Calculated minimum direct gap and formation energy of crystals that contain zirconium

Calculated values of the minimum direct gap and formation energy for 14 crystals that contain zirconium are summarized below. The calculations used r2SCAN as implemented in GPAW.

| crystal | structure | minimum direct gap (eV) | formation energy (eV/atom) |
|---|---|---|---|
| Zr2Hf4SiGeO16 | P-4m2 | 4.511 | -3.25 |
| ZrHf2GeO8 | P2 | 4.399 | -3.20 |
| ZrHf3O8 | Immm | 4.325 | -3.74 |
| ZrO2 | fluorite | 4.315 | -3.71 |
| Sr3Zr2HfO9 | Cmmm | 4.311 | -3.58 |
| KScZr2O6 | Amm2 | 4.188 | -3.32 |
| Zr3TiO8 | Amm2 | 3.308 | -3.58 |
| Zr3Si3N8 | R3 | 2.847 | -1.27 |
| ZrSi2N4 | P2_1/m | 2.304 | -1.25 |
| ZrSO | half-Heusler | 1.938 | -2.08 |
| ZrTiSn2O6 | Pmm2 | 1.804 | -2.52 |
| ZrS2 | Pca2_1 | 1.461 | -1.74 |
| Zr3HfSe8 | P1 | 1.056 | -1.46 |
| ZrHfSe4 | P2_1/m | 1.014 | -1.48 |

As a rule, though not without exceptions, the crystals with the higher formation energies show the smaller minimum direct gaps. An example that departs from the trend is ZrHf2GeO8. Its formation energy of -3.20 eV/atom lies above the -3.58 eV/atom of Zr3TiO8, yet its minimum direct gap is larger: 4.399 eV against 3.308 eV. One more departure from the trend concerns Zr2Hf4SiGeO16 and ZrO2, where the crystal with the higher formation energy, Zr2Hf4SiGeO16 at -3.25 eV/atom against -3.71 eV/atom, does not have the expected minimum direct gap: its value of 4.511 eV is larger than the 4.315 eV found for ZrO2. A mean formation energy of -3.22 eV/atom is found for the 9 crystals that contain oxygen, compared with -1.44 eV/atom for the rest. The formation energy ranges from -3.74 eV/atom for ZrHf3O8 to -1.25 eV/atom for ZrSi2N4.